**Calculated formation energies of crystals of two elements**

The table lists formation energies for 12 crystals of two elements, calculated with rVV10 in the unnamed plane-wave code. The column of mean atomic mass follows directly from each formula.

| crystal | structure | mean atomic mass (u) | formation energy (eV/atom) |
|---|---|---|---|
| PbSe | zinc blende | 143.1 | -0.305 |
| PdIn | CsCl type | 110.6 | -0.449 |
| GaSb | rock salt | 95.7 | 0.059 |
| CdSe | rock salt | 95.7 | -0.483 |
| CdS | rock salt | 72.2 | -0.580 |
| RhAl | CsCl type | 64.9 | -1.042 |
| MgSe | zinc blende | 51.6 | -1.269 |
| Be5Au | F-43m | 40.3 | -0.035 |
| KCl | zinc blende | 37.3 | -2.000 |
| KF | CsCl type | 29.0 | -2.811 |
| SiC | rock salt | 20.0 | 0.679 |
| LiH | CsCl type | 4.0 | -0.240 |

Here mean atomic mass says little about formation energy. The highest formation energy belongs to SiC (0.679 eV/atom), the lowest to KF (-2.811 eV/atom).